The table lists the shear modulus, maximum zone-centre phonon frequency without LO shift and minimum optical phonon frequency of 11 crystals that contain copper, as calculated with PET-OMat-S in UPET 0.3.1.

```
crystal              shear modulus (GPa)  max. phonon at Γ, no LO shift (cm⁻¹)  min. optical phonon at Γ (cm⁻¹)
Al7CuRu8 (I4/mmm)                  96.81                                342.09                            73.69
Co2Ni3Cu2 (R3m)                    80.59                                285.17                            59.14
Ni2CuMo (P-6m2)                    46.25                                274.03                            96.90
CuAg2Rh (P4/mmm)                   40.70                                199.63                            89.69
Cu6Au (R-3m)                       39.72                                246.62                            36.98
In2Ni3Cu3Sb2 (Pmm2)                31.48                                252.24                            30.77
NiCuRh2F12 (P-1)                   26.75                                610.54                            90.80
ThCu2 (P6/mmm)                     25.26                                193.34                           118.66
CuAuBiSb (P3m1)                    16.45                                178.11                            53.55
MgCuSe2 (R3m)                      10.06                                288.50                            48.98
Cu2TeSe (P-6m2)                     9.46                                162.54                            84.79
```

In this set, the shear modulus and the minimum optical phonon frequency appear to be unrelated. The minimum optical phonon frequency ranges from 30.77 cm⁻¹ for In2Ni3Cu3Sb2 to 118.66 cm⁻¹ for ThCu2.